The table lists the band gaps of 15 crystals of space group P-3m1, calculated with PBE0@PBE in GPAW 26.7.0. The geometries come from a prior relaxation with PBE. Unlike the other values, the mean atomic mass comes directly from the formula.

| crystal | band gap (eV) | mean atomic mass (u) |
|---|---|---|
| Ca2PbF6 | 6.9 | 44.59 |
| Cs3BrCl2 | 6.7 | 91.59 |
| Y2O3 | 6.7 | 45.16 |
| Cs2Ca2Br3Cl3 | 6.3 | 69.20 |
| Na3I2Br | 5.0 | 67.11 |
| Ta2Pb4O9 | 4.1 | 88.98 |
| SrMg2N2 | 3.4 | 32.85 |
| Ba2SrSn3O9 | 2.9 | 57.49 |
| Bi2O3 | 2.7 | 93.19 |
| CaMg2As2 | 2.6 | 47.71 |
| AlIn2N3 | 2.5 | 49.77 |
| BaMg2P2 | 2.5 | 49.58 |
| CaMg2Sb2 | 2.0 | 66.44 |
| GaIn2N3 | 1.7 | 56.90 |
| CdPb2Se3 | 1.5 | 127.29 |

The largest band gap belongs to Ca2PbF6 with 6.9 eV, the smallest band gap to CdPb2Se3 with 1.5 eV. Knowing the band gap of a crystal in this table says little about its mean atomic mass. A mean band gap of 6.0 eV holds for the 3 crystals that contain bromine. The rest average 3.3 eV.